For 6 crystals of space group I-4m2 that contain silicon, I give the lattice parameter c, density and Fermi velocity below. These are calculated values, obtained with r2SCAN as implemented in VASP.

| crystal | c (Å) | density (g/cm³) | mean Fermi velocity (×10⁵ m/s) |
|---|---|---|---|
| SiPb | 3.113 | 8.0 | 12.330 |
| SiSn | 3.045 | 5.7 | 12.870 |
| InSi | 2.977 | 5.6 | 10.419 |
| TiSi | 2.720 | 4.0 | 4.132 |
| GaSi | 2.708 | 4.8 | 11.685 |
| PdSi | 2.678 | 7.2 | 7.181 |

As a rule, the Fermi velocity is higher where the lattice parameter c is larger, with some exceptions. Compare SiPb with SiSn: SiPb has the larger lattice parameter c (3.113 Å versus 3.045 Å), but a Fermi velocity (12.330 ×10⁵ m/s) that is lower than that of SiSn (12.870 ×10⁵ m/s). For Fermi velocity, the range runs from 4.132 ×10⁵ m/s for TiSi up to 12.870 ×10⁵ m/s for SiSn.